**Results for crystals of space group C2/m (band gaps)**

I calculated the band gaps of 12 crystals of space group C2/m with PBEsol, using PySCF, and the values are collected in the table below. I added the mean atomic mass for comparison, but it comes straight from the formula rather than from the calculations.

| crystal | mean atomic mass (u) | band gap (eV) |
|---|---|---|
| Bi | 209.0 | 0.000 |
| TaTe2 | 145.4 | 0.000 |
| SnPb5Se6 | 135.7 | 0.000 |
| Pb6TeSe2S3 | 135.4 | 0.234 |
| CsBa | 135.1 | 0.000 |
| BaSn2PbS4 | 88.8 | 0.684 |
| Cs2KLa3S6 | 76.2 | 2.305 |
| CsK2La3S6 | 68.3 | 2.338 |
| NbP2 | 51.6 | 0.000 |
| Al5InN6 | 27.8 | 3.213 |
| Al10GaInN12 | 25.9 | 3.294 |
| Al5GaN6 | 24.1 | 3.484 |

Split by whether they contain aluminium, the crystals give mean band gaps of 3.330 eV (those 3) and 0.618 eV (the rest). I see a general trend: a larger band gap usually comes with a lower mean atomic mass. An exception I noticed is Pb6TeSe2S3: its band gap of 0.234 eV is above the 0.000 eV of NbP2, but its mean atomic mass, 135.4 u, is higher than the 51.6 u I get for NbP2.

As usual for PBEsol, the calculated band gaps are likely smaller than the measured ones.